Table of films that contain cadmium with mean nearest-neighbour distance, band gap, electron affinity and ionisation energy

We calculate mean nearest-neighbour distance, band gap, electron affinity and ionisation energy for 6 films that contain cadmium with PBEsol+D3, running SIESTA 5.4.2, and list the results below.

\begin{tabular}{lrrrrrr}
\hline
crystal & crystal structure & film & mean nearest-neighbour distance (Å) & band gap (eV) & electron affinity (eV) & ionisation energy (eV) \\
\hline
CdTe(110) & zinc blende & 4.6 Å & 2.758 & 2.19 & 3.17 & 5.36 \\
CdS(11-20) & wurtzite & 8.3 Å & 2.471 & 2.07 & 4.00 & 6.08 \\
HgCdTe2(100) & Pmn2\_1 & 4.6 Å & 2.750 & 2.30 & 3.09 & 5.40 \\
CdO(11-20) & wurtzite & 9.1 Å & 2.153 & 0.65 & 5.28 & 5.93 \\
CaCdF4(100) & Pmmn & 7.8 Å & 2.270 & 3.93 & 2.95 & 6.88 \\
Zn2CdO3(100) & Cmc2\_1 & 10.1 Å & 1.962 & 1.05 & 5.24 & 6.29 \\
\hline
\end{tabular}

The ionisation energy is highest for CaCdF4(100) (6.88 eV) and lowest for CdTe(110) (5.36 eV). The table shows the mean nearest-neighbour distance mostly running against the ionisation energy: higher ionisation energy, smaller mean nearest-neighbour distance. Not every pair follows the pattern. For CdS(11-20) and CdO(11-20), the ionisation energies are 6.08 eV and 5.93 eV, so CdS(11-20) has the higher ionisation energy, yet the mean nearest-neighbour distances are 2.471 Å and 2.153 Å, and the mean nearest-neighbour distance of CdS(11-20) is the larger one.